Screening of crystals of space group Pm-3m: minimum optical phonon frequency and formation energy

This table reports calculated minimum optical phonon frequency and formation energy for 17 crystals of space group Pm-3m. All values come from PBE calculations performed in VASP.

```
crystal   min. optical phonon at Γ (cm⁻¹)  formation energy (eV/atom)
Ti3GaN4                            162.49                      -1.185
BaB6                               179.25                      -0.409
Nb4CN3                            -183.89                      -0.907
Y4PSe3                              65.38                      -1.786
Mg3CdF8                           -172.56                      -3.051
YTi3N4                             158.53                      -1.514
MgZn3Se4                            30.45                      -0.600
Sr3CdF8                            -65.68                      -3.484
Sc3GaC                             129.56                      -0.697
LiCo3C                             129.47                       0.027
ScSi4Sn3                           -70.60                       0.226
Ti3AlSi                            -84.12                       0.120
Ti3TaC4                            209.35                      -0.886
HgPd3C                              89.24                       0.127
GaFe3N                             137.37                      -0.175
Na8SeS3                             96.64                      -1.069
YSc3N                              161.28                      -0.522
```

With a formation energy of 0.226 eV/atom, ScSi4Sn3 stands at the top of the set. Sr3CdF8 stands at the bottom, with -3.484 eV/atom. The data do not indicate a systematic dependence of the formation energy on the minimum optical phonon frequency.

A negative frequency in the phonon table should be read as an imaginary frequency. It signifies that the structure is unstable in this form.